## Table of density, transverse speed of sound and volume per atom for crystals that contain antimony

For 14 crystals that contain antimony, the density, transverse speed of sound and volume per atom were calculated at the PET-OMAD-S level using UPET 0.3.1. The results are collected in the following table.

| crystal | structure | density (g/cm³) | transverse speed of sound (km/s) | volume per atom (Å³) |
|---|---|---|---|---|
| K2Mg2SbP | Imma | 2.75 | 2.4 | 28.10 |
| Al2InSbAs2 | Imm2 | 4.62 | 2.4 | 26.36 |
| Nb3Sb | Pm-3n | 9.25 | 3.0 | 17.98 |
| B2SbAs | P-4m2 | 5.79 | 3.8 | 15.64 |
| Mg4Cu4Sn3Sb | P-43m | 5.92 | 2.5 | 19.37 |
| AlInSbP | Pmm2 | 4.55 | 2.4 | 26.90 |
| Al6Sb3AsP2 | Cm | 3.68 | 3.0 | 24.94 |
| B12BiSb2As3P6 | Pm | 5.06 | 4.4 | 13.57 |
| RhSb3 | Im-3 | 7.85 | 2.6 | 24.75 |
| Al4Sb2AsP | Pmm2 | 3.78 | 2.9 | 25.14 |
| K2AuSb | Cmcm | 5.05 | 1.3 | 32.64 |
| IrSbS | Pmn2_1 | 10.09 | 2.7 | 18.98 |
| Ga7Sb3As4 | R3 | 5.46 | 2.5 | 25.03 |
| ZnSiSbAs | I2_12_12_1 | 4.99 | 2.6 | 24.14 |

At one end of the transverse speed of sound range stands B12BiSb2As3P6 with 4.4 km/s. At the other end stands K2AuSb with 1.3 km/s. Crystals with a larger volume per atom tend to have a lower transverse speed of sound. An exception: Al4Sb2AsP has a larger volume per atom than Mg4Cu4Sn3Sb (25.14 Å³ and 19.37 Å³), but the transverse speed of sound of Al4Sb2AsP, 2.9 km/s, is higher than that of Mg4Cu4Sn3Sb, 2.5 km/s.